This table gives density and mean nearest-neighbour distance for 9 crystals of space group P2/m. Calculations done in UPET at the PET-OMat-S level. Mean atomic mass is not a calculated result. It follows from the formula.

| crystal | density (g/cm³) | mean atomic mass (u) | mean nearest-neighbour distance (Å) |
|---|---|---|---|
| Mg7CuO8 | 3.9 | 22.6 | 2.082 |
| Mg5ZnO6 | 4.0 | 23.6 | 2.125 |
| Ti3WO8 | 5.7 | 38.0 | 1.982 |
| Nb7MoN8 | 8.1 | 53.6 | 2.180 |
| TiNi2WSi4 | 7.2 | 57.7 | 2.409 |
| Hf3GeO8 | 8.5 | 61.3 | 2.016 |
| Al3Cu2Ru5 | 8.9 | 71.3 | 2.574 |
| GeBiSbTe4 | 7.0 | 130.5 | 2.952 |
| SnPb5Se6 | 7.6 | 135.7 | 3.081 |

SnPb5Se6 has the largest mean nearest-neighbour distance in the table, 3.081 Å. Ti3WO8 has the smallest, 1.982 Å. Mean nearest-neighbour distance and mean atomic mass tend to rise together here. There are exceptions. One case that does not fit: Mg7CuO8 against Ti3WO8. The mean nearest-neighbour distance of Mg7CuO8 is larger (2.082 Å against 1.982 Å). Its mean atomic mass is lower (22.6 u against 38.0 u).